Computed effective electron mass, effective hole mass and Young's modulus for crystals that contain iodine

The table below lists the effective electron mass, effective hole mass and Young's modulus of 9 crystals that contain iodine, calculated with PBE+D3 in CP2K 2026.2.

| crystal | electron mass (mₑ) | hole mass (mₑ) | Young's modulus (GPa) |
|---|---|---|---|
| Ag2PbAsI (P3m1) | 0.128 | 0.27 | 18.89 |
| CuAg3I4 (P-43m) | 0.157 | 0.46 | 13.89 |
| KCuAgI3 (Pmm2) | 0.208 | 1.65 | 14.58 |
| Na2CuAgI4 (P-42m) | 0.240 | 1.14 | 8.72 |
| Li4PbSe2I2 (P4/mmm) | 0.249 | 0.82 | 29.57 |
| CdHgI4 (P-4m2) | 0.251 | 0.66 | 14.18 |
| BaLi4Se2I2 (P4/mmm) | 0.460 | 0.71 | 26.30 |
| SrLi4Se2I2 (P4/mmm) | 0.474 | 0.65 | 29.73 |
| CaLi4Se2I2 (P4/mmm) | 0.574 | 0.60 | 31.03 |

The Young's modulus ranges from 8.72 GPa for Na2CuAgI4 up to 31.03 GPa for CaLi4Se2I2. Crystals with a larger effective electron mass mostly have a higher Young's modulus as well.

One pair that goes against it is Na2CuAgI4 (effective electron mass 0.240 mₑ, Young's modulus 8.72 GPa) and Ag2PbAsI (effective electron mass 0.128 mₑ, Young's modulus 18.89 GPa). Na2CuAgI4 has the larger effective electron mass, yet its Young's modulus is lower. A series in which one element moves down its group shows the Young's modulus decreasing at every step: CaLi4Se2I2 31.03 GPa, SrLi4Se2I2 29.73 GPa, BaLi4Se2I2 26.30 GPa. With 0.249 mₑ and 0.251 mₑ, Li4PbSe2I2 and CdHgI4 are close in effective electron mass, yet their Young's modulus is quite different, 29.57 GPa and 14.18 GPa.